The table lists 12 crystals that contain indium together with their longitudinal speed of sound and maximum zone-centre phonon frequency without LO shift, calculated with PBE in the unnamed plane-wave code.

| crystal | structure | longitudinal speed of sound (km/s) | max. phonon at Γ, no LO shift (cm⁻¹) |
|---|---|---|---|
| LaInCu2O4 | C2/m | 4.97 | 624 |
| ScInO3 | R32 | 6.77 | 592 |
| ScIn5N6 | Pmm2 | 5.56 | 584 |
| Sc5InN6 | P2/m | 8.63 | 623 |
| InCu2Ag | P4/mmm | 3.82 | 176 |
| In2S3 | R-3c | 4.63 | 317 |
| In3BN4 | Cmc2_1 | 5.86 | 706 |
| GaInSe3 | R-3 | 3.74 | 200 |
| In2AsP | P3m1 | 4.22 | 308 |
| GaInAs2 | R3m | 4.20 | 235 |
| TaInO3 | R32 | 4.32 | 781 |
| AlGaIn2O6 | P-6m2 | 6.83 | 693 |

With respect to the maximum zone-centre phonon frequency without LO shift, the extremes are TaInO3 at 781 cm⁻¹ and InCu2Ag at 176 cm⁻¹. Crystals with a higher maximum zone-centre phonon frequency without LO shift tend to have a higher longitudinal speed of sound as well. A counterexample is provided by TaInO3 and ScInO3. The maximum zone-centre phonon frequency without LO shift is 781 cm⁻¹ for TaInO3 and 592 cm⁻¹ for ScInO3, so that of TaInO3 is higher. The longitudinal speed of sound is 4.32 km/s for TaInO3 and 6.77 km/s for ScInO3, so that of TaInO3 is lower. Although the maximum zone-centre phonon frequency without LO shift of LaInCu2O4 (624 cm⁻¹) is close to that of Sc5InN6 (623 cm⁻¹), their longitudinal speed of sound differs markedly: 4.97 km/s against 8.63 km/s. Of the crystals listed, 4 contain oxygen. Their mean maximum zone-centre phonon frequency without LO shift is 672 cm⁻¹, while that of the others is 394 cm⁻¹.